We used VASP with M06-SX to calculate the band gap and density of 11 crystals of three elements. The table shows what came out.

```json
[
  {"crystal": "ZrHfO4", "structure": "I4_1/a", "band gap (eV)": 6.7, "density (g/cm³)": 8.265},
  {"crystal": "Zr3HfO8", "structure": "I-42m", "band gap (eV)": 6.5, "density (g/cm³)": 7.129},
  {"crystal": "ScInN2", "structure": "P4/nmm", "band gap (eV)": 1.9, "density (g/cm³)": 6.497},
  {"crystal": "ScGaN2", "structure": "P4/nmm", "band gap (eV)": 1.8, "density (g/cm³)": 5.626},
  {"crystal": "Cd3Se2S", "structure": "P3m1", "band gap (eV)": 1.6, "density (g/cm³)": 5.308},
  {"crystal": "Ga2GeSe", "structure": "I-42d", "band gap (eV)": 1.4, "density (g/cm³)": 5.120},
  {"crystal": "Zn3Se2S", "structure": "P3m1", "band gap (eV)": 2.7, "density (g/cm³)": 4.944},
  {"crystal": "InAgS2", "structure": "I-42d", "band gap (eV)": 1.7, "density (g/cm³)": 4.838},
  {"crystal": "ScAlN2", "structure": "P4/nmm", "band gap (eV)": 1.6, "density (g/cm³)": 4.159},
  {"crystal": "CaHfF6", "structure": "Fm-3m", "band gap (eV)": 10.3, "density (g/cm³)": 3.554},
  {"crystal": "CaTiF6", "structure": "Fm-3m", "band gap (eV)": 7.9, "density (g/cm³)": 2.365}
]
```

Looking at the band gap, the two ends are CaHfF6 (10.3 eV) and Ga2GeSe (1.4 eV). We looked for a link between the band gap and the density, but in this table there is no clear one. The band gap rises steadily along ScAlN2 1.6 eV, ScGaN2 1.8 eV, ScInN2 1.9 eV, where one element moves down its group of the periodic table.